For 7 single layers, the band gap and mean nearest-neighbour distance were calculated with rVV10, using the unnamed plane-wave code, and the results are collected in the following table.

| crystal | band gap (eV) | mean nearest-neighbour distance (Å) |
|---|---|---|
| HfTiGe2Te8 | 0.465 | 2.76 |
| ReWTeS3 | 0.000 | 2.47 |
| Ge2Sb4Te7Se | 0.170 | 2.99 |
| HfTi2Se6 | 0.000 | 2.61 |
| Al2Bi2As3Cl3 | 0.877 | 2.45 |
| Sn2TeSeS2 | 0.000 | 2.71 |
| HfSe2 | 0.643 | 2.71 |

For this set, the mean nearest-neighbour distance and the band gap appear to be unrelated. Of the crystals in the table, 4 contain tellurium. Their mean band gap is 0.159 eV, and that of the others 0.507 eV.